The table lists surface energy, work function and density of states near the Fermi level for 15 films with (001) faces that contain carbon, calculated with r2SCAN in VASP 6.6.1.

```
crystal,crystal structure,film,surface energy (J/m²),work function (eV),DOS within 0.2 eV of the Fermi level (states/eV per atom)
ZrC(001),rock salt,11.7 Å,1.7,4.065,0.1
Hf2NbC3(001),I4/mmm,13.6 Å,1.8,3.465,0.2
Zn2C(001),P4_2/mnm,6.6 Å,1.4,5.053,0.2
Hf2TaC3(001),Immm,14.5 Å,3.6,3.188,0.3
TaC(001),rock salt,6.7 Å,1.6,3.477,0.3
HfTa2C3(001),I4/mmm,20.2 Å,1.7,3.514,0.3
TiTa2C3(001),Immm,9.3 Å,3.8,4.050,0.3
Ta2NbC3(001),Cmcm,4.4 Å,1.8,3.212,0.3
LaC2(001),I4/mmm,13.1 Å,0.9,3.839,0.3
NbC(001),rock salt,8.9 Å,1.5,3.548,0.4
GeC(001),rock salt,19.5 Å,0.8,4.608,0.4
Ta4NbC4(001),I4/m,4.4 Å,2.1,3.413,0.5
VC(001),rock salt,22.6 Å,1.3,4.261,0.5
ScC(001),rock salt,9.3 Å,1.4,4.182,0.8
PaC2(001),I4/mmm,15.2 Å,1.7,4.395,0.9
```

Crystals with a larger work function mostly have a lower surface energy. PaC2(001) and LaC2(001) go against this. The work function is 4.395 eV for PaC2(001) and 3.839 eV for LaC2(001), while the surface energy is 1.7 J/m² for PaC2(001) and 0.9 J/m² for LaC2(001), so PaC2(001) has the higher surface energy despite its larger work function. The same happens for TiTa2C3(001) and TaC(001). Although TiTa2C3(001) has the larger work function of the two (4.050 eV for TiTa2C3(001), 3.477 eV for TaC(001)), its surface energy is higher, with 3.8 J/m² against 1.6 J/m² for TaC(001). For the surface energy, the two ends of the table are GeC(001) at 0.8 J/m² and TiTa2C3(001) at 3.8 J/m². Compare ZrC(001) and TiTa2C3(001). Their work functions are nearly equal (4.065 eV against 4.050 eV), yet the surface energy of ZrC(001) is 1.7 J/m² and that of TiTa2C3(001) is 3.8 J/m². A mean surface energy of 2.4 J/m² holds for the 6 crystals that contain tantalum, compared with 1.4 J/m² for the others.